Table of mean nearest-neighbour distance and surface energy for films that contain selenium

For 12 films that contain selenium, we calculated the mean nearest-neighbour distance and surface energy with PET-MAD-S 1.6+D3(BJ) in UPET, and the results are gathered in the table below.

| crystal | crystal structure | film | mean nearest-neighbour distance (Å) | surface energy (J/m²) |
|---|---|---|---|---|
| Sb2Te2Se(010) | C2/m | 6.3 Å | 2.7137 | 0.43 |
| CdSe(11-20) | wurtzite | 6.5 Å | 2.5907 | 0.47 |
| InAgSe2(110) | I-42d | 8.8 Å | 2.5604 | 0.46 |
| Cd5Se2S3(010) | Cm | 8.4 Å | 2.5053 | 0.52 |
| Cd4SeS3(010) | Cm | 6.4 Å | 2.4929 | 0.54 |
| TeSe(100) | C2 | 11.0 Å | 2.4923 | 0.52 |
| ZnIn2Se4(101) | I-42m | 15.3 Å | 2.4798 | 0.65 |
| Zn2TeSe(11-20) | R3m | 8.4 Å | 2.4517 | 0.48 |
| ZnCdSeS(010) | Pmc2_1 | 14.1 Å | 2.4045 | 0.56 |
| ZnSe(11-20) | wurtzite | 8.1 Å | 2.3901 | 0.54 |
| GaCuSe2(110) | I-42d | 6.0 Å | 2.3525 | 0.58 |
| GaCu2BSe4(100) | I-4 | 10.8 Å | 2.1611 | 1.09 |

The largest mean nearest-neighbour distance in the table belongs to Sb2Te2Se(010) (2.7137 Å). The smallest mean nearest-neighbour distance belongs to GaCu2BSe4(100) (2.1611 Å). Crystals with a larger mean nearest-neighbour distance mostly have a lower surface energy, although this is a tendency rather than a strict rule. Compare Cd4SeS3(010) with Zn2TeSe(11-20). Although the mean nearest-neighbour distance of Cd4SeS3(010) (2.4929 Å) is larger than that of Zn2TeSe(11-20) (2.4517 Å), the surface energy of Cd4SeS3(010) (0.54 J/m²) is higher than that of Zn2TeSe(11-20) (0.48 J/m²).